## Crystals that contain phosphorus: shear modulus, elastic constant C13 and maximum zone-centre phonon frequency without LO shift

We ran PET-OMat-S calculations in UPET 0.3.1 for 17 crystals that contain phosphorus. The table shows the resulting shear modulus, elastic constant C13 and maximum zone-centre phonon frequency without LO shift.

```
crystal     structure  shear modulus (GPa)  C13 (GPa)  max. phonon at Γ, no LO shift (cm⁻¹)
Ca2ZnP2        I4/mmm                 15.8         11                                   408
Si3Sn3P8          P-6                 19.9         32                                   473
Cu3PS3            R3c                 20.8         28                                   415
SrGaCuP2        I-4m2                 23.7         32                                   292
CaLi3MnP3         R-3                 26.8         27                                   418
In4CdP4Se         R3m                 27.3         31                                   312
In4As2PN        P-42m                 27.9         48                                   394
Ga5Sb3AsP         R3m                 30.9         24                                   327
Ba2Pd4Ge3P       P4mm                 34.5         54                                   252
Al3GaIn2P6       P3m1                 39.8         36                                   447
Ga5As4P           I-4                 40.2         44                                   332
Al2Ga3As4P        R3m                 40.6         31                                   422
Al3In3PN5        P3m1                 53.9         93                                   711
Ta5P6        P6_3/mcm                 61.4         75                                   406
MnCrP          P4/nmm                 75.5         70                                   434
NbP            I4_1md                107.1        116                                   365
TaNb4P5         P-6m2                117.7        126                                   400
```

There is no clear trend between maximum zone-centre phonon frequency without LO shift and shear modulus among these crystals.